Volume per atom, formation energy and density across a set of crystals that contain titanium

SIESTA was used with WC to calculate volume per atom, formation energy and density. The calculations cover 16 crystals that contain titanium. The table below gives the results. The column for mean atomic mass does not come from the calculations. It is derived from the formula of each crystal.

| crystal | structure | volume per atom (Å³) | mean atomic mass (u) | formation energy (eV/atom) | density (g/cm³) |
|---|---|---|---|---|---|
| TiO2 | P3_221 | 19.6 | 26.62 | -3.08 | 2.250 |
| TiAl2 | I4_1/amd | 15.7 | 33.94 | -0.44 | 3.597 |
| TiO2 | I4_1/amd | 11.3 | 26.62 | -3.30 | 3.898 |
| TiVO4 | P2_1 | 11.0 | 27.13 | -2.84 | 4.091 |
| Ti3AlN | Pm-3m | 13.8 | 36.92 | -1.13 | 4.455 |
| ZrTiO4 | Cmmm | 11.5 | 33.85 | -3.42 | 4.867 |
| ZrTiO4 | I4_1/a | 10.7 | 33.85 | -3.40 | 5.259 |
| TiO | NiAs type | 9.5 | 31.93 | -2.67 | 5.579 |
| HfTi3O8 | Cmmm | 10.9 | 37.51 | -3.39 | 5.737 |
| BaSrZrTiO6 | Pmmm | 13.3 | 46.00 | -3.44 | 5.739 |
| La3TiAl2O9 | Cmmm | 11.3 | 44.17 | -3.42 | 6.504 |
| Hf3Ti5Si8 | Pm | 15.5 | 62.47 | -0.84 | 6.681 |
| Ti4Mo3N7 | C2/m | 9.7 | 41.24 | -1.55 | 7.084 |
| TiNbGe2 | Pmm2 | 16.3 | 71.51 | -0.39 | 7.265 |
| TiMoN2 | P6_3/mmc | 9.7 | 42.96 | -1.38 | 7.338 |
| Hf2TiC3 | I4/mmm | 11.6 | 73.48 | -0.99 | 10.497 |

For Hf2TiC3, the density is 10.497 g/cm³. No other crystal in the table reaches this value. At the other end, TiO2 (P3_221) has the lowest density, 2.250 g/cm³. The mean atomic mass and the density mostly rise together. Where the mean atomic mass is higher, the density is usually higher too. The tendency does not hold for every pair. For TiAl2, the mean atomic mass is higher than for TiO (33.94 u and 31.93 u), but the density is lower (3.597 g/cm³ and 5.579 g/cm³). TiAl2 has the heavier atoms of the two, yet it is less dense than TiO. The reason is that its atoms take up more room. Its volume per atom is 15.7 Å³, against 9.5 Å³ for TiO. The mean density is 7.638 g/cm³ for the 3 crystals that contain hafnium and 5.225 g/cm³ for all others.